# Calculated values of elastic constant C11, elastic constant C12 and Young's modulus across crystals of space group P-43m

The data set covers 11 crystals of space group P-43m. For each of them the elastic constant C11, elastic constant C12 and Young's modulus were calculated in MACE 0.3.16 with MACE-MPA-0, and the results are listed in the table.

| crystal | C11 (GPa) | C12 (GPa) | Young's modulus (GPa) |
|---|---|---|---|
| Si3SnC4 | 279.6 | 123 | 285.43 |
| Zr4CoIr3Sb4 | 262.7 | 111 | 177.51 |
| W4GeC3 | 143.5 | 88 | 30.42 |
| Si7Ge | 124.5 | 63 | 119.84 |
| SiGe7 | 115.6 | 55 | 108.82 |
| Sn3P4 | 67.1 | 29 | 60.59 |
| Mg3Sb2P4 | 65.3 | 40 | 37.50 |
| Ge4SnPb3 | 43.2 | 27 | 33.68 |
| Na3LiCl4 | 21.2 | 18 | 11.32 |
| Na3LiBr4 | 15.7 | 14 | 6.16 |
| Na3LiI4 | 15.3 | 12 | 7.21 |

The Young's moduli and elastic constants C11 in the table broadly rise together, so that a crystal with a higher Young's modulus usually also has a higher elastic constant C11. One departure from this trend is Sn3P4: its Young's modulus of 60.59 GPa is higher than that of W4GeC3 (30.42 GPa), yet its elastic constant C11, 67.1 GPa, is lower than the 143.5 GPa of W4GeC3. Among the crystals listed, the highest Young's modulus belongs to Si3SnC4 (285.43 GPa) and the lowest Young's modulus to Na3LiBr4 (6.16 GPa).